What follows is a table of change in volume per atom and distance to the site's neighbours for 14 point defects in crystals that contain phosphorus, all of it calculated with MACE-MPA-0 in MACE.

| crystal | crystal structure | defect | change in volume (%) | mean distance to neighbours (Å) |
|---|---|---|---|---|
| ZnSnP2 | I-42d | W-doped, cell of 32 atoms | -1.7 | 2.34 |
| Al2InP3 | P3m1 | Si-doped, cell of 24 atoms | -0.6 | 2.34 |
| InP3 | R-3m | 8.33% As | 1.6 | 2.35 |
| Al2PN | R3m | Se-doped, cell of 28 atoms | 1.3 | 2.42 |
| InP | zinc blende | Ti-doped, cell of 32 atoms | -0.8 | 2.45 |
| CaCdGeP2 | P6_3mc | Au-doped, cell of 30 atoms | -0.9 | 2.50 |
| AlGa2In2P5 | Cm | As-doped, cell of 30 atoms | 0.7 | 2.50 |
| ZrNiP2 | P4/nmm | B-doped, cell of 32 atoms | -1.2 | 2.54 |
| Al5As3P2 | R3m | Se-doped, cell of 30 atoms | -0.6 | 2.56 |
| AlIn4As3P2 | R3m | 25% Cd | 0.5 | 2.60 |
| Al3InP4 | P-4m2 | Pb-doped, cell of 32 atoms | 0.8 | 2.67 |
| Li3P | P6_3/mmc | Se-doped, cell of 24 atoms | 0.2 | 2.71 |
| YP | rock salt | 12.5% Zr | -2.6 | 2.74 |
| In3AsP2 | P-3m1 | 8.33% Cd | -0.3 | 2.80 |

There is no obvious pattern connecting the change in volume per atom with the distance to the site's neighbours in this set.